Here we have calculated the volume per atom and density of states near the Fermi level for 11 crystals of space group Cm, using PBEsol as the method and VASP as the program, and collected the results in a table.

\begin{tabular}{lrr}
\hline
crystal & volume per atom (Å³) & DOS within 0.2 eV of the Fermi level (states/eV per atom) \\
\hline
CoNiPd2 & 12.6 & 1.1 \\
V4AlPd2Bi & 15.0 & 1.0 \\
GaGeSn2 & 22.4 & 0.4 \\
NbW4Mo2 & 15.8 & 0.4 \\
FeNi3B4 & 7.8 & 0.4 \\
Zr2WMoN4 & 10.9 & 0.3 \\
Na4Sb3Br3 & 30.0 & 0.3 \\
TaNbBiAs & 19.7 & 0.3 \\
In4Sb3N & 28.7 & 0.2 \\
Al3Ga2As2N3 & 14.6 & 0.2 \\
SiSnC8 & 8.2 & 0.1 \\
\hline
\end{tabular}

If we sort the table by volume per atom, Na4Sb3Br3 comes out on top with 30.0 Å³, and FeNi3B4 sits at the bottom with 7.8 Å³. Sorting the table by density of states near the Fermi level leaves the values of volume per atom in no recognisable order, so the two appear unrelated in this set.